We list below the electron affinity, band gap and ionisation energy of 11 films with (110) faces. None of these numbers is measured: all come from HSE06 calculations run in VASP. Before these calculations, the structures were relaxed with a different method, LDA.

```
crystal,crystal structure,film,electron affinity (eV),band gap (eV),ionisation energy (eV)
CdTe(110),zinc blende,4.5 Å,2.986,2.8,5.782
InAlN2(110),I-42d,4.9 Å,3.852,1.9,5.727
BeSe(110),zinc blende,9.0 Å,3.515,3.0,6.528
ZnGeAs2(110),–,"8 Å, As at the surface",4.344,0.9,5.284
TiO2(110),I4_1/amd,5.3 Å,3.757,4.5,8.212
AlP(110),zinc blende,9.6 Å,4.535,1.7,6.210
Ga2S3(110),Imm2,13.7 Å,3.610,3.5,7.107
ScAlN2(110),P4/mmm,12.8 Å,1.829,2.3,4.171
InSb(110),zinc blende,6.9 Å,4.303,0.6,4.921
ScInN2(110),P4/mmm,6.8 Å,3.305,0.8,4.068
CdO(110),zinc blende,3.5 Å,4.322,2.2,6.524
```

The band gap ranges from 0.6 eV for InSb(110) up to 4.5 eV for TiO2(110). Crystals with a higher ionisation energy mostly have a larger band gap as well. One exception: AlP(110) has a higher ionisation energy than ScAlN2(110) (6.210 eV against 4.171 eV), while its band gap is smaller (1.7 eV against 2.3 eV). Averaged over the 3 crystals that contain indium, the band gap is 1.1 eV, compared with 2.6 eV for the remaining crystals.